## Minimum direct gap, mean nearest-neighbour distance and formation energy for a set of crystals that contain germanium

The table below lists the minimum direct gap, mean nearest-neighbour distance and formation energy of 9 crystals that contain germanium, all calculated with r2SCAN in VASP.

```
crystal	minimum direct gap (eV)	mean nearest-neighbour distance (Å)	formation energy (eV/atom)
Lu3GeN3O2 (Fmm2)	3.099	2.023	-2.0559
Li2MgGeSe4 (I-42m)	2.176	2.435	-1.0592
Mg2Ge (antifluorite)	1.686	2.752	-0.3523
ZnGeP2 (I-42d)	1.632	2.339	-0.2863
SiGe9 (I-4m2)	0.653	2.444	0.0107
Si5Ge7 (Cm)	0.620	2.388	0.0116
InGe2SbTe5 (Cm)	0.471	2.788	-0.1212
Ru2Ge3 (P-4c2)	0.460	2.413	-0.3272
Si14GePb (P-42m)	0.168	2.383	0.0965
```

There is a general tendency in the table for the minimum direct gap to be smaller when the formation energy is higher. SiGe9 and Ru2Ge3 go against this trend. SiGe9 has the higher formation energy of the two (0.0107 eV/atom against −0.3272 eV/atom), yet its minimum direct gap, 0.653 eV, is larger than that of Ru2Ge3, 0.460 eV. The highest formation energy in the table belongs to Si14GePb (0.0965 eV/atom), the lowest to Lu3GeN3O2 (−2.0559 eV/atom).